Below are density and mean nearest-neighbour distance of 14 crystals of space group C2/c, calculated with SevenNet-l3i5+D3(BJ) using SevenNet. Mean atomic masses are from the formulas, not from the runs.

| crystal | density (g/cm³) | mean atomic mass (u) | mean nearest-neighbour distance (Å) |
|---|---|---|---|
| ZnP2O6 | 3.568 | 24.8 | 1.58 |
| NaMgBO3 | 2.961 | 17.7 | 1.68 |
| NaZnBO3 | 3.992 | 24.5 | 1.69 |
| MgSiO3 | 3.075 | 20.1 | 1.70 |
| NaCdBO3 | 4.529 | 32.4 | 1.73 |
| GeO2 | 3.816 | 34.9 | 1.75 |
| MgGeO3 | 4.372 | 29.0 | 1.81 |
| Ta2O5 | 8.630 | 63.1 | 1.91 |
| ScTaO4 | 7.230 | 48.3 | 1.95 |
| YTaO4 | 7.458 | 55.6 | 1.97 |
| Hf2N2O | 10.757 | 80.2 | 2.08 |
| MgZnO2 | 5.234 | 30.4 | 2.12 |
| Sr2ScTaO6 | 6.247 | 49.7 | 2.13 |
| Sr2ScNbO6 | 5.113 | 40.9 | 2.14 |

- Hf2N2O tops the table in density with 10.757 g/cm³, while NaMgBO3 sits at the bottom with 2.961 g/cm³.
- Where the density is higher, the mean atomic mass is mostly higher as well.
- An exception: MgGeO3 has a higher density than GeO2 (4.372 g/cm³, 3.816 g/cm³), and still its mean atomic mass is lower (29.0 u, 34.9 u).
- Although the atoms of GeO2 are heavier, each takes up 15.18 Å³ compared with 11.01 Å³ in MgGeO3. Density is mean atomic mass divided by volume per atom, so GeO2 ends up the less dense of the two.